The following data cover 16 films with (111) faces. Their mean nearest-neighbour distance, surface energy and work function were calculated with PBEsol, using VASP.

```
crystal     crystal structure    film  mean nearest-neighbour distance (Å)  surface energy (J/m²)  work function (eV)
Mg3Bi(111)         Cu3Au type  10.5 Å                                 3.18                  0.538                 3.7
LiGa3(111)         Cu3Au type   4.6 Å                                 2.77                  0.599                 4.1
Mg3Cd(111)         Cu3Au type  10.2 Å                                 3.11                  0.616                 4.0
In2Au(111)       antifluorite  11.3 Å                                 2.84                  0.672                 4.1
La(111)                   fcc  11.8 Å                                 3.51                  0.822                 3.3
LiAl3(111)         Cu3Au type   6.9 Å                                 2.81                  0.911                 4.1
Mg3Sc(111)         Cu3Au type   5.2 Å                                 2.97                  0.915                 3.8
Au(111)                   bcc   5.6 Å                                 2.65                  0.972                 5.4
NiAu3(111)         Cu3Au type   9.1 Å                                 2.72                  1.167                 5.3
Al2Cu(111)       antifluorite   9.9 Å                                 2.46                  1.416                 4.2
VZn3(111)          Cu3Au type   4.3 Å                                 2.50                  1.660                 4.4
CoSi2(111)           fluorite  18.4 Å                                 2.29                  1.756                 5.2
FePd3(111)         Cu3Au type   6.6 Å                                 2.65                  1.773                 5.1
Ni3Ge(111)         Cu3Au type   8.1 Å                                 2.46                  1.941                 5.0
Fe3Pd(111)         Cu3Au type   6.4 Å                                 2.55                  2.181                 4.9
AgW3(111)          Cu3Au type   9.2 Å                                 2.71                  2.713                 5.2
```

There is a general tendency for a higher surface energy to be accompanied by a smaller mean nearest-neighbour distance. Compare AgW3(111) with Al2Cu(111): the surface energy is 2.713 J/m² for AgW3(111) and 1.416 J/m² for Al2Cu(111), so higher for AgW3(111), whereas the mean nearest-neighbour distance of AgW3(111), 2.71 Å, is larger than that of Al2Cu(111), 2.46 Å. The values of mean nearest-neighbour distance span the interval between CoSi2(111), with 2.29 Å, and La(111), with 3.51 Å.